Calculated density of states near the Fermi level, mean nearest-neighbour distance and maximum zone-centre phonon frequency without LO shift of crystals of the CsCl type

The table below lists the density of states near the Fermi level, mean nearest-neighbour distance and maximum zone-centre phonon frequency without LO shift of 9 crystals of the CsCl type. I calculated all values with PBEsol in the unnamed code.

\begin{tabular}{lrrr}
\hline
crystal & DOS within 0.2 eV of the Fermi level (states/eV per atom) & mean nearest-neighbour distance (Å) & max. phonon at Γ, no LO shift (cm⁻¹) \\
\hline
ReW & 0.86 & 2.70 & 90 \\
TaNb & 1.45 & 2.84 & 196 \\
ZnCd & 0.37 & 2.85 & 122 \\
LuHg & 0.73 & 3.11 & 87 \\
ScPt & 0.60 & 2.82 & 169 \\
MgTa & 1.00 & 2.86 & 301 \\
ThDy & 4.04 & 3.38 & 103 \\
HfMo & 1.73 & 2.84 & 179 \\
ScAl & 0.40 & 2.90 & 290 \\
\hline
\end{tabular}

I find no clear connection between mean nearest-neighbour distance and density of states near the Fermi level among these crystals. The largest mean nearest-neighbour distance in the table belongs to ThDy (3.38 Å), the smallest to ReW (2.70 Å).